Below are calculated values of the net spin moments per atom for 10 crystals that contain selenium. The method is HSEsol, and the program is VASP. Before these calculations, the structures were relaxed with PBEsol. The mean atomic mass follows directly from the formula. No calculation is needed for it.

```
crystal     structure  net moment per atom (μB)  mean atomic mass (u)
CoCu2SnSe4       Fmm2                      0.00                    78
MnHgSeS          P3m1                      1.25                    92
ZrVSe4             Pc                      0.17                    76
TiNb2VSe8        C2/m                      0.21                    76
Li2VSe2         P-4m2                      0.60                    45
NaFeSe2      P4_12_12                      0.00                    59
CrSe        NiAs type                      0.00                    65
Mn2TeSe            Cm                      0.00                    79
Li2CoSe2        P-4m2                      0.60                    46
TaCr2AlSe6         R3                      0.40                    79
```

The net spin moment per atom does not follow the mean atomic mass in any clear way in this table.